# Crystals of space group P-43m: computed mean nearest-neighbour distance and density

PET-OMat-S calculations with UPET 0.3.1 were performed for 10 crystals of space group P-43m, and the resulting mean nearest-neighbour distance and density are given in the table. The values of the mean atomic mass are derived from the composition alone and are not results of the calculations.

| crystal | mean nearest-neighbour distance (Å) | density (g/cm³) | mean atomic mass (u) |
|---|---|---|---|
| VZn4N4 | 2.0151 | 5.675 | 40.9 |
| Mg4VN4 | 2.0606 | 3.033 | 22.7 |
| B4SbAs3 | 2.1272 | 5.369 | 48.7 |
| Mn4Al4CoNi3Si4 | 2.4306 | 6.209 | 42.2 |
| ZnCd3S4 | 2.4519 | 4.490 | 66.4 |
| Zn4TeSe3 | 2.5218 | 5.180 | 78.3 |
| Mg3Pd3As4 | 2.5690 | 5.337 | 69.2 |
| In4As3P | 2.6325 | 5.147 | 89.4 |
| Zr4NiPd3Sn4 | 2.7063 | 7.964 | 101.5 |
| Na3SrYSe4 | 2.8549 | 3.146 | 62.4 |

The upper end of the density range is occupied by Zr4NiPd3Sn4 (7.964 g/cm³) and the lower end by Mg4VN4 (3.033 g/cm³). Within this table, the mean atomic mass shows no systematic dependence on the density.